Calculations with PBEsol in GPAW 26.7.0 give the density and volume per atom of 6 crystals that contain sulfur. The table collects the results. The mean atomic mass in the table was not computed. It is fixed by the chemical formula.

```
crystal  structure  density (g/cm³)  mean atomic mass (u)  volume per atom (Å³)
Cd4Te3S      Pm-3m             7.14                   108                  25.1
Zn2TeS       P-4m2             5.19                    73                  23.3
BaMo6S8        R-3             5.69                    65                  18.9
Ge2SnS3       P3m1             4.84                    60                  20.6
PbS2O5      P2_1/c             4.93                    44                  14.8
CaTi2S4   I4_1/amd             3.32                    38                  18.9
```

Crystals with a larger volume per atom tend to have a higher mean atomic mass as well. The rule is not strict. Compare Ge2SnS3 and BaMo6S8. The volume per atom of Ge2SnS3 is larger, at 20.6 Å³ against 18.9 Å³. Yet its mean atomic mass is lower: 60 u against 65 u.